### Longitudinal speed of sound, elastic constant C12 and mean nearest-neighbour distance for a set of crystals that contain arsenic

For each of 12 crystals that contain arsenic, the table gives longitudinal speed of sound, elastic constant C12 and mean nearest-neighbour distance. Values are results of PET-OMat-S+D3(BJ) calculations carried out with UPET.

| crystal | longitudinal speed of sound (km/s) | C12 (GPa) | mean nearest-neighbour distance (Å) |
|---|---|---|---|
| Al2InAsP2 (I-4m2) | 5.80 | 34 | 2.42 |
| ZrTiCo2As2 (P-4m2) | 6.18 | 100 | 2.44 |
| In4As3P (R3m) | 4.13 | 37 | 2.61 |
| Ga4InAs4P (I-4) | 4.70 | 39 | 2.44 |
| Al2GaSbAs2 (P3m1) | 4.96 | 38 | 2.49 |
| In2AsP (P3m1) | 4.28 | 44 | 2.58 |
| Al2InAs2P (I-4m2) | 5.33 | 33 | 2.45 |
| Ga4In4Sb4As3P (P3m1) | 4.00 | 39 | 2.53 |
| In8As7P (R3) | 3.84 | 39 | 2.62 |
| Al4Sb2AsP (I-42m) | 5.44 | 52 | 2.47 |
| In6As5N (P31m) | 4.04 | 47 | 2.45 |
| InAs (Pa-3) | 3.78 | 37 | 2.64 |

Of the crystals listed, ZrTiCo2As2 has the highest longitudinal speed of sound, at 6.18 km/s, and InAs the lowest, at 3.78 km/s. The longitudinal speed of sound and the mean nearest-neighbour distance broadly move in opposite directions: a higher longitudinal speed of sound usually comes with a smaller mean nearest-neighbour distance.

Al4Sb2AsP and Ga4InAs4P do not follow this tendency. Al4Sb2AsP has the higher longitudinal speed of sound (5.44 km/s against 4.70 km/s), but its mean nearest-neighbour distance (2.47 Å) is larger than that of Ga4InAs4P (2.44 Å). For the 9 crystals in the table that contain indium, the longitudinal speed of sound averages 4.43 km/s. The remaining crystals average 5.53 km/s.